Computed change in volume per atom, substitution energy and distance to the site's neighbours for a set of point defects in crystals that contain hafnium

This table contains 15 point defects in crystals that contain hafnium. Their change in volume per atom, substitution energy and distance to the site's neighbours were not taken from experiment but calculated with PET-OMat-S in UPET.

| crystal | crystal structure | defect | change in volume (%) | substitution energy (eV) | mean distance to neighbours (Å) |
|---|---|---|---|---|---|
| MgHfIn2O6 | P-3m1 | Sb-doped, cell of 40 atoms | 1.9 | 2.7 | 2.3508 |
| HfZnCu2S4 | I-4 | Ag-doped, cell of 32 atoms | 1.8 | 0.3 | 2.5235 |
| HfW2 | cubic Laves | Y-doped, cell of 24 atoms | 1.1 | 1.1 | 3.2255 |
| HfTiIr2Si4 | Pm | Pt-doped, cell of 32 atoms | 0.7 | -0.2 | 2.7252 |
| Hf2Ti5NbSi8 | Pmm2 | Na-doped, cell of 32 atoms | 0.7 | 2.4 | 2.9761 |
| Sr2ZrHfO6 | I4/m | K-doped, cell of 40 atoms | 0.3 | 3.4 | 2.9231 |
| HfTaCN | Cm | Zr-doped, cell of 24 atoms | 0.3 | 0.1 | 2.2992 |
| HfTi3Si4 | Pm | Sc-doped, cell of 32 atoms | 0.2 | 0.1 | 2.7041 |
| HfN | rock salt | Sc-doped, cell of 54 atoms | -0.1 | -0.8 | 2.2720 |
| HfOs | R-3m | Nb-doped, +2% biaxial strain in the (111) plane, cell of 32 atoms | -0.2 | 1.2 | 2.8161 |
| Ba3Zr2HfO9 | P4/mmm | K-doped, cell of 30 atoms | -0.4 | 3.7 | 3.0217 |
| SrHfO3 | Pnma | Ta-doped, cell of 40 atoms | -0.4 | 2.3 | 2.0264 |
| Hf2TiC3 | P-3m1 | N-doped, cell of 24 atoms | -0.5 | -2.2 | 2.2643 |
| HfAu2 | I4/mmm | Nb-doped, cell of 27 atoms | -0.6 | 1.6 | 2.9299 |
| HfGeO4 | F-43m | Ga-doped, cell of 24 atoms | -10.0 | 7.3 | 1.8477 |

Among the listed crystals, the substitution energy of Ga-doped HfGeO4 is highest and that of N-doped Hf2TiC3 is lowest, with 7.3 eV and -2.2 eV respectively. Within this set of crystals, the substitution energy cannot be inferred from the distance to the site's neighbours, since no clear connection between the two is present. When the table is divided into the 5 crystals that contain oxygen and the rest, mean values of the substitution energy of 3.9 eV and 0.4 eV are found. Only neutral defects are included, and their energies are taken relative to the pure elements with which atoms are exchanged.